### Calculated lattice parameter c and Debye temperature of crystals of space group I-42d

For each of 9 crystals of space group I-42d, the table records the lattice parameter c and Debye temperature as calculated with LDA in CP2K.

```
crystal    c (Å)  elastic Debye temperature (K)
TlAgSe2  12.1432                         155.04
CdSnSb2  12.7548                         194.77
GaAgSe2  11.0647                         217.80
ZnSnSb2  12.4636                         227.57
CdSnAs2  11.8754                         238.50
CdGeAs2  11.2240                         268.85
CuInS2   10.9459                         294.03
CdSnP2   11.4442                         296.14
Si2SnC    9.7192                         536.22
```

As a rule, though not without exceptions, the crystals whose lattice parameter c is larger have the lower Debye temperature. Compared with GaAgSe2, CdSnAs2 has the larger lattice parameter c (11.8754 Å against 11.0647 Å) and yet the higher Debye temperature (238.50 K against 217.80 K). The Debye temperature ranges from 155.04 K for TlAgSe2 to 536.22 K for Si2SnC.